Calculated band gap, static permittivity and refractive index for 7 crystals that contain fluorine. Method: PBEsol. Code: VASP 6.6.1.

| crystal | structure | band gap (eV) | static relative permittivity | long-wavelength refractive index |
|---|---|---|---|---|
| KSbF6 | Fm-3m | 5.365 | 3.2 | 1.29 |
| CsKSiF6 | F-43m | 7.149 | 9.0 | 1.40 |
| ScF3 | R-3c | 6.231 | 8.1 | 1.50 |
| SrCdF4 | R-3m | 4.059 | 8.3 | 1.60 |
| Ba2BrClF2 | P2_1/m | 4.808 | 9.2 | 1.80 |
| Ag2PtF6 | P-3m1 | 1.704 | 11.8 | 2.10 |
| CaAgTeF | P4/nmm | 1.337 | 17.0 | 2.70 |

The band gap of CsKSiF6 is the largest here, 7.149 eV. That of CaAgTeF is the smallest, 1.337 eV. Trend: larger band gap, lower refractive index. It holds for most rows, not all. Compare CsKSiF6 and KSbF6. CsKSiF6 has the larger band gap, 7.149 eV against 5.365 eV. But its refractive index is higher, 1.40 against 1.29.